Crystals that contain oxygen: net spin moments per atom

The table lists the net spin moments per atom of 16 crystals that contain oxygen, which we calculate with PBEsol in GPAW 26.7.0. A relaxation with PBE precedes these calculations and fixes the structures. The column for mean atomic mass follows directly from each formula and involves no calculation of the crystal. The calculations do not tell whether each of these crystals can actually be made. Some of them exist only on paper.

| crystal | net moment per atom (μB) | mean atomic mass (u) |
|---|---|---|
| FeO (rock salt) | 2.0 | 35.92 |
| MnSnO3 (R3c) | 1.0 | 44.33 |
| Cr2CoO4 (spinel) | 0.8 | 32.42 |
| FeSO4 (Cmcm) | 0.7 | 25.32 |
| AlFeBi2O6 (R-3) | 0.5 | 59.68 |
| HfNiO3 (R-3) | 0.4 | 57.04 |
| SrCaRu2O6 (P4/mmm) | 0.4 | 42.58 |
| Ba2SrIrO6 (Fm-3m) | 0.3 | 65.05 |
| Sr2NiWO6 (I4/m) | 0.2 | 51.38 |
| HfTi2MoO8 (P422) | 0.2 | 41.51 |
| Ti2TaVO8 (Immm) | 0.2 | 37.97 |
| TiTaO4 (I4_1md) | 0.2 | 48.80 |
| ZnCuSn2O6 (R3) | 0.1 | 46.23 |
| CaIrO3 (Cmcm) | 0.1 | 56.06 |
| CaCu3Os4O12 (Im-3) | 0.0 | 59.18 |
| TiFeO3 (R3c) | 0.0 | 30.34 |

The mean atomic mass does not follow the net spin moment per atom in any clear way here. For the 4 crystals that contain iron, the mean net spin moment per atom is 0.8 μB, while the remaining crystals average 0.3 μB.